# Table of band gaps for crystals that contain aluminium

This table collects calculated band gaps for 8 crystals that contain aluminium. The method throughout is PBE, and the program is VASP. Before these calculations, the structures had been relaxed with another method, PBEsol. The mean atomic mass needs no calculation of this kind, since it is fixed by the formula of each crystal.

| crystal | structure | mean atomic mass (u) | band gap (eV) |
|---|---|---|---|
| AlGa3O6 | R32 | 33.21 | 3.3 |
| Al5InN6 | P31m | 27.81 | 3.1 |
| Al10Ni3PtRh | Pm | 49.59 | 0.0 |
| Sc3AlN4 | I4/mmm | 27.23 | 0.3 |
| AlGa7P8 | P-4m2 | 47.68 | 1.5 |
| Al2Ni3Cu3 | P-4m2 | 52.59 | 0.0 |
| Sr2Al2GaGe | Pmm2 | 61.93 | 0.0 |
| AlCoCu | P3m1 | 49.82 | 0.0 |

The mean atomic mass and the band gap tend to run in opposite directions here. Where the mean atomic mass is higher, the band gap is mostly smaller. AlGa3O6 and Sc3AlN4 show an exception. The mean atomic mass is higher for AlGa3O6 (33.21 u, against 27.23 u for Sc3AlN4), yet the band gap of AlGa3O6 is larger: 3.3 eV against 0.3 eV.

Measured band gaps are usually larger than those calculated with PBE.